**Elastic constant C11 and elastic constant C44 of crystals with the cubic perovskite structure**

Below are 9 crystals with the cubic perovskite structure, each with its elastic constant C11 and elastic constant C44 as calculated with PBEsol in ABINIT.

```
crystal  C11 (GPa)  C44 (GPa)
KSnF3        90.08       6.45
BaLiCl3      73.10      22.00
LiMgF3      162.26      31.28
ZrSnO3      325.11      58.09
RbSnF3       89.52       8.52
CsHgF3       93.94      12.95
CsSnF3       88.07      11.86
CsSrF3       97.86      14.71
KTaO3       454.90     100.34
```

The elastic constant C11 ranges from 73.10 GPa for BaLiCl3 up to 454.90 GPa for KTaO3. Crystals with a higher elastic constant C44 mostly have a higher elastic constant C11 too. KSnF3 and BaLiCl3 are one counterexample. The elastic constant C44 of BaLiCl3 (22.00 GPa) is higher than that of KSnF3 (6.45 GPa), but the elastic constant C11 of BaLiCl3 (73.10 GPa) is lower than that of KSnF3 (90.08 GPa). Split the table: 6 crystals contain fluorine. Their mean elastic constant C11 is 103.62 GPa, against 284.37 GPa for the rest.